## Table of volume per atom and density for crystals of space group P6_3/mmc

For 15 crystals of space group P6_3/mmc, the volume per atom and density were calculated with PET-OMat-S, using UPET, and the results are collected in the following table. Of the quantities listed, only the mean atomic mass is obtained from the formula rather than from the calculations.

```
crystal  volume per atom (Å³)  density (g/cm³)  mean atomic mass (u)
CoRe3                  13.838            18.53                154.39
Ta2InC                 15.808            12.83                122.18
LaInPd2                22.411             8.64                116.64
GeTe                   33.933             4.90                100.11
InNi2                  14.009             9.17                 77.40
WB2                     9.236            12.31                 68.49
ScAuO2                 14.196             8.01                 68.48
Ni3Mo2P                12.021             9.19                 66.49
ZrCr2                  15.089             7.16                 65.07
NiHI                   17.835             5.79                 62.20
MgZn2                  16.682             5.14                 51.69
ScInS3                 23.621             3.60                 51.19
SrMg3                  29.667             2.25                 40.13
MgTi2                  18.469             3.60                 40.01
Na2S                   20.845             2.07                 26.01
```

On the whole, the crystals with the higher mean atomic mass are also those with the higher density. Compare GeTe with Ni3Mo2P. The mean atomic mass is higher for GeTe (100.11 u, against 66.49 u), while the density of GeTe is lower (4.90 g/cm³, against 9.19 g/cm³).

GeTe has heavier atoms than Ni3Mo2P, yet it is less dense. The reason is that each atom occupies more volume, at 33.933 Å³ against 12.021 Å³. Another case that does not follow the tendency concerns LaInPd2 and WB2. LaInPd2 has the higher mean atomic mass of the two (116.64 u compared with 68.49 u), whereas its density is lower, at 8.64 g/cm³ compared with 12.31 g/cm³ for WB2. The volume per atom of LaInPd2 is 22.411 Å³, whereas that of WB2 is 9.236 Å³. This difference outweighs the heavier atoms of LaInPd2 and makes it the less dense crystal. Of the crystals listed, CoRe3 has the highest density, 18.53 g/cm³, and Na2S the lowest, 2.07 g/cm³.